Calculated data: effective hole masses of 11 crystals that contain oxygen. Method: SCAN. Program: VASP. The calculations use structures relaxed beforehand with HSE06. Mean atomic mass does not depend on the calculations. The formula fixes it.

\begin{tabular}{lrrr}
\hline
crystal & structure & mean atomic mass (u) & hole mass (mₑ) \\
\hline
YVO4 & I4\_1/amd & 34 & 4.27 \\
Zr2TiSiO8 & Cmm2 & 32 & 2.33 \\
Na2InH4BrO4 & P4/nmm & 26 & 1.56 \\
Sr2TiO4 & I4/mmm & 41 & 1.50 \\
La2ScAlO6 & C2/m & 45 & 1.46 \\
Na2InH4IO4 & P4/nmm & 30 & 1.38 \\
ScAlIn2O6 & C2/m & 40 & 1.35 \\
BaZrAl2O6 & R32 & 38 & 1.06 \\
BaHfAl2O6 & R32 & 47 & 1.06 \\
Zr2HfTiS6O2 & C2 & 53 & 0.84 \\
Zr2HfTiS4O4 & C2 & 50 & 0.35 \\
\hline
\end{tabular}

For effective hole mass, the top value is 4.27 mₑ, for YVO4. The bottom value is 0.35 mₑ, for Zr2HfTiS4O4. A higher mean atomic mass mostly goes with a smaller effective hole mass in this table.

An example that breaks the trend is La2ScAlO6, whose mean atomic mass of 45 u is higher than the 38 u of BaZrAl2O6, but whose effective hole mass of 1.46 mₑ is larger than the 1.06 mₑ of BaZrAl2O6. A further case runs against the trend. YVO4 has a higher mean atomic mass than Na2InH4BrO4 (34 u and 26 u). Even so, the effective hole mass of YVO4 is larger than that of Na2InH4BrO4 (4.27 mₑ and 1.56 mₑ). Mean effective hole mass: 0.75 mₑ for the 3 crystals that contain hafnium, 1.86 mₑ for the rest.